For 7 crystals of four elements, density of states near the Fermi level and maximum atomic spin moment were calculated with TPSS using VASP 6.6.1 and are tabulated below. Geometries come from a prior relaxation with PBE. The mean atomic mass is not calculated but follows from the formula.

| crystal | DOS within 0.2 eV of the Fermi level (states/eV per atom) | mean atomic mass (u) | max. spin moment of an atom (μB) |
|---|---|---|---|
| ScV2IN2 (P-6m2) | 0.74 | 50.3 | 0.62 |
| MnNi4PdPt2 (Pmm2) | 1.20 | 98.3 | 3.51 |
| Fe2Co2NiPt (P4/mmm) | 0.81 | 80.6 | 2.79 |
| Hf4VCN4 (R3m) | 0.46 | 83.3 | 1.18 |
| Mn2CdFe4Pb (R-3m) | 1.14 | 81.6 | 2.75 |
| MnFeNi4Pt2 (Pmm2) | 0.63 | 92.0 | 3.58 |
| Fe2Ni2PdPt3 (Pmm2) | 0.81 | 115.1 | 3.19 |

Of all entries, MnFeNi4Pt2 has the largest maximum atomic spin moment and ScV2IN2 the smallest maximum atomic spin moment, at 3.58 μB and 0.62 μB. On the whole, the mean atomic mass is higher where the maximum atomic spin moment is larger. Fe2Co2NiPt is an exception: its maximum atomic spin moment is larger than that of Hf4VCN4 (2.79 μB against 1.18 μB), yet its mean atomic mass is lower (80.6 u against 83.3 u).